In this exercise we look at 16 crystals that contain oxygen. Their maximum atomic spin moment, density and mean nearest-neighbour distance were calculated with PBE+U, using SIESTA 5.4.2, and are listed in the table. The mean atomic mass follows from the chemical formula alone and did not need any calculation.

| crystal | structure | max. spin moment of an atom (μB) | mean atomic mass (u) | density (g/cm³) | mean nearest-neighbour distance (Å) |
|---|---|---|---|---|---|
| CdNiO2 | R-3m | 1.7 | 50.78 | 7.3 | 2.211 |
| K2NiO2 | I4/mmm | 1.5 | 33.78 | 2.7 | 2.136 |
| BaSrMnSnO6 | P3m1 | 3.0 | 49.46 | 5.4 | 2.123 |
| NiO | R-3m | 1.7 | 37.35 | 6.5 | 2.116 |
| NaNiO2 | C2/m | 1.1 | 28.42 | 4.6 | 2.038 |
| TaVO4 | P-4m2 | 1.9 | 49.31 | 8.0 | 2.011 |
| MnCoO3 | R-3 | 3.5 | 32.37 | 5.4 | 1.949 |
| MnNiO3 | R-3 | 3.0 | 32.33 | 5.4 | 1.935 |
| CsVMo2O8 | P-3m1 | 1.8 | 41.98 | 3.7 | 1.917 |
| Ca2ZnCoSi4O12 | C2 | 2.7 | 25.44 | 3.7 | 1.753 |
| VMn2PO7 | Cm | 4.7 | 27.62 | 3.6 | 1.723 |
| MnFeS2O8 | C2/m | 4.7 | 25.24 | 3.5 | 1.608 |
| MnFeS2O8 | Amm2 | 4.7 | 25.24 | 3.5 | 1.608 |
| MnCO3 | R-3c | 4.7 | 22.99 | 3.6 | 1.490 |
| NiCO3 | R-3c | 1.8 | 23.74 | 4.2 | 1.464 |
| MnHO2 | P2_1/c | 3.9 | 21.99 | 4.2 | 1.380 |

On the whole, the mean nearest-neighbour distance is smaller where the maximum atomic spin moment is larger. The tendency does not hold for MnCoO3 and NiCO3: MnCoO3 has the larger maximum atomic spin moment, 3.5 μB against 1.8 μB, but a larger mean nearest-neighbour distance, 1.949 Å against 1.464 Å. Compare BaSrMnSnO6 and CsVMo2O8 as well. The maximum atomic spin moment of BaSrMnSnO6 (3.0 μB) is larger than that of CsVMo2O8 (1.8 μB), while the mean nearest-neighbour distance of BaSrMnSnO6 is larger, with 2.123 Å against 1.917 Å. Grouping the crystals helps here: the 8 that contain manganese have a mean maximum atomic spin moment of 4.0 μB, the rest a mean of 1.8 μB.